This table gives calculated maximum shift of a host atom, defect formation energy and density of states near the Fermi level for 20 point defects in crystals that contain rhodium. The method is r2SCAN, and the program is VASP 6.6.1.

| crystal | crystal structure | defect | max. shift of a host atom (Å) | defect formation energy (eV) | DOS within 0.4 eV of the Fermi level (states/eV per atom) |
|---|---|---|---|---|---|
| TiRh3 | Cu3Au type | Rh-on-Ti antisite, cell of 32 atoms | 0.019 | 3.68 | 0.83 |
| Al4RhRu3 | Im-3m | Ru vacancy, cell of 31 atoms | 0.038 | 1.68 | 0.55 |
| AlRh3 | P6_3/mmc | Rh vacancy, cell of 23 atoms | 0.062 | 1.69 | 0.90 |
| Al2RhIr | P4/mmm | Al vacancy, cell of 31 atoms | 0.068 | 2.25 | 0.15 |
| Al4NiRhRu2 | Pmm2 | Rh vacancy, cell of 31 atoms | 0.071 | 2.69 | 0.33 |
| Al3NiRh2 | P-3m1 | Ni-on-Rh antisite, cell of 36 atoms | 0.071 | 0.86 | 0.50 |
| CaRh2B2 | Fddd | Ca vacancy, cell of 29 atoms | 0.073 | 3.51 | 0.20 |
| Al2CoRh | P4/mmm | Al-on-Rh antisite, cell of 32 atoms | 0.073 | 2.38 | 0.29 |
| Rh2Bi | antifluorite | Rh vacancy, cell of 23 atoms | 0.079 | 0.06 | 0.49 |
| LiAl2Rh | Heusler | Al-on-Rh antisite, cell of 32 atoms | 0.094 | 2.16 | 0.30 |
| LaRh3B2 | P6/mmm | Rh vacancy, cell of 35 atoms | 0.104 | 2.85 | 0.44 |
| Ti2Ga2PtRh | P-6m2 | Ga-on-Ti antisite, cell of 36 atoms | 0.107 | 1.54 | 0.58 |
| Al2Rh | P4/mmm | Rh interstitial, cell of 25 atoms | 0.111 | -0.23 | 0.31 |
| Rh2As | antifluorite | As-on-Rh antisite, cell of 24 atoms | 0.132 | 1.77 | 0.32 |
| LaRhSi3 | I4mm | La vacancy, cell of 24 atoms | 0.137 | 4.67 | 0.33 |
| AlAgRhRu | F-43m | Al-on-Ru antisite, cell of 32 atoms | 0.147 | -1.55 | 0.89 |
| RhB | NiAs type | Rh-on-B antisite, cell of 32 atoms | 0.244 | 5.14 | 0.31 |
| Li2GaRh | F-43m | Li vacancy (next to 4 Ga and 4 Li), cell of 31 atoms | 0.253 | 1.07 | 0.32 |
| Rh3Pb2Se2 | R-3m | Rh-on-Pb antisite (6-fold site), cell of 28 atoms | 0.348 | 2.24 | 0.47 |
| RhTe2 | Pa-3 | Rh-on-Te antisite, cell of 24 atoms | 0.350 | 3.17 | 0.63 |

Sorting by density of states near the Fermi level leaves the maximum shift of a host atom without a recognisable pattern.